## Volume per atom, formation energy, Fermi velocity and density for a set of crystals of the CsCl type

The table lists the volume per atom, formation energy, Fermi velocity and density of 8 crystals of the CsCl type, calculated with PBE in GPAW 26.7.0.

| crystal | volume per atom (Å³) | formation energy (eV/atom) | mean Fermi velocity (×10⁵ m/s) | density (g/cm³) |
|---|---|---|---|---|
| NiPt | 13.301 | −0.0041 | 3.3 | 15.842 |
| ReMo | 15.371 | 0.1014 | 6.0 | 15.241 |
| TiTa | 17.539 | 0.1191 | 3.6 | 10.832 |
| LiHg | 18.616 | −0.3825 | 11.7 | 9.256 |
| InBi | 29.504 | 0.0680 | 11.0 | 9.112 |
| GaBi | 25.781 | 0.1031 | 11.5 | 8.976 |
| NbV | 15.880 | 0.0495 | 4.0 | 7.521 |
| SnSe | 24.746 | −0.1735 | 6.8 | 6.633 |

InBi has the largest volume per atom of all entries, 29.504 Å³, while NiPt has the smallest volume per atom, 13.301 Å³. With some exceptions, the crystals with a higher Fermi velocity are also those with a larger volume per atom. An exception is ReMo: its Fermi velocity is higher than that of TiTa (6.0 ×10⁵ m/s against 3.6 ×10⁵ m/s), yet its volume per atom is smaller (15.371 Å³ against 17.539 Å³). For LiHg and GaBi, the Fermi velocity differs only slightly (11.7 ×10⁵ m/s against 11.5 ×10⁵ m/s), whereas the volume per atom differs considerably (18.616 Å³ against 25.781 Å³).